Using r2SCAN in the unnamed code, the maximum atomic spin moment and density of states near the Fermi level were calculated for 6 crystals of space group P-6m2 that contain chlorine, and the results are tabulated below. Before the calculations, the structures were relaxed using PBE. The mean atomic mass is not a calculated result but follows from the formula.

| crystal | max. spin moment of an atom (μB) | DOS within 0.2 eV of the Fermi level (states/eV per atom) | mean atomic mass (u) |
|---|---|---|---|
| Mn2In2N3Cl3 | 3.800 | 0.129 | 48.79 |
| Y2Mn2N3Cl3 | 3.970 | 0.135 | 43.61 |
| Sc2Mn2N3Cl3 | 3.727 | 0.136 | 34.82 |
| La2Mn2N3Cl3 | 4.138 | 0.161 | 53.61 |
| Sc2Fe2N3Cl3 | 3.623 | 0.227 | 35.00 |
| Sc2Co2N3Cl3 | 2.406 | 0.566 | 35.61 |

- The largest maximum atomic spin moment belongs to La2Mn2N3Cl3 and the smallest maximum atomic spin moment to Sc2Co2N3Cl3.
- As a tendency, a higher mean atomic mass goes with a larger maximum atomic spin moment.
- Sc2Co2N3Cl3 and Sc2Mn2N3Cl3 run against this: Sc2Co2N3Cl3 has the higher mean atomic mass (35.61 u against 34.82 u), yet its maximum atomic spin moment is smaller, 2.406 μB against 3.727 μB.
- A similar mean atomic mass does not mean a similar maximum atomic spin moment. For Sc2Fe2N3Cl3 and Sc2Co2N3Cl3 the mean atomic mass is 35.00 u and 35.61 u, but the maximum atomic spin moment is 3.623 μB and 2.406 μB.
- Averaged over the 3 crystals that contain scandium, the maximum atomic spin moment is 3.252 μB. The remaining crystals average 3.969 μB.